Crystals of two elements: density, static permittivity and refractive index

This entry collects density, static permittivity and refractive index of 11 crystals of two elements. We calculated everything with r2SCAN+D3(BJ), using the unnamed code.

```
crystal    structure  density (g/cm³)  static relative permittivity  long-wavelength refractive index
SiO2        P4_12_12             2.44                           4.0                             1.504
SrO        NiAs type             5.15                          13.0                             1.904
K2S3          Cmc2_1             2.20                           6.6                             1.967
GeO2          rutile             6.27                          12.6                             1.996
GeO2            Pbcn             6.39                          12.8                             2.019
SnO2          rutile             6.95                          11.1                             2.022
BaO        NiAs type             6.27                          22.0                             2.049
TeO3            R-3c             6.40                          12.5                             2.125
CdS           P6_3mc             4.80                           8.8                             2.337
SiC           P6_3mc             3.25                           9.9                             2.566
AlAs     zinc blende             3.74                          10.1                             2.864
```

On the whole, crystals with a higher static permittivity also have a higher density, though not every pair follows this. Compare SrO with SnO2: static permittivity is 13.0 and 11.1, density is 5.15 g/cm³ and 6.95 g/cm³. So SrO has the higher static permittivity but the lower density. Of all crystals in the table, BaO has the highest static permittivity (22.0) and SiO2 the lowest static permittivity (4.0).